For 13 crystals that contain barium I calculated the band gap and formation energy with LDA, using VASP 6.6.1, and collected the results in the table below.

| crystal | structure | band gap (eV) | formation energy (eV/atom) |
|---|---|---|---|
| BaGe2Sn | Cmcm | 0.00 | -0.437 |
| BaSr2Al3Si3H3 | R3 | 0.45 | -0.539 |
| Ba3Pb2 | P4_32_12 | 0.43 | -0.670 |
| Ba2AgAuAs2 | P-6m2 | 0.00 | -0.902 |
| BaPtAs | P6_3/mmc | 0.00 | -0.977 |
| Ba6SiGeO2 | P4/mmm | 0.00 | -1.453 |
| BaCdAsF | P4/nmm | 0.83 | -1.990 |
| BaSr2Sn3O6 | C2 | 0.00 | -2.322 |
| BaSrZrPbO6 | Pmmm | 1.90 | -2.855 |
| Ba2ZrSi2O8 | P4bm | 4.27 | -3.414 |
| Ba2HfTiO6 | P4mm | 2.45 | -3.697 |
| Ba4ZrHf3O12 | Im-3m | 3.37 | -3.770 |
| BaSrHf2O6 | Imm2 | 3.87 | -3.813 |

Of all the entries, BaSrHf2O6 has the lowest formation energy (-3.813 eV/atom), while BaGe2Sn has the highest (-0.437 eV/atom). On the whole, formation energy and band gap move in opposite directions here. Where the formation energy is higher, the band gap is usually smaller. BaSr2Al3Si3H3 and Ba6SiGeO2 go against the trend. The formation energy is higher for BaSr2Al3Si3H3 (-0.539 eV/atom versus -1.453 eV/atom), but the band gap of BaSr2Al3Si3H3 (0.45 eV) is larger than that of Ba6SiGeO2 (0.00 eV). We see the same kind of exception with Ba3Pb2 and BaSr2Sn3O6. Although the formation energy of Ba3Pb2 is higher (-0.670 eV/atom against -2.322 eV/atom), its band gap is larger: 0.43 eV for Ba3Pb2 versus 0.00 eV for BaSr2Sn3O6. Averaged over the 3 crystals that contain hafnium, the formation energy comes to -3.760 eV/atom, compared with -1.556 eV/atom for the remaining ones.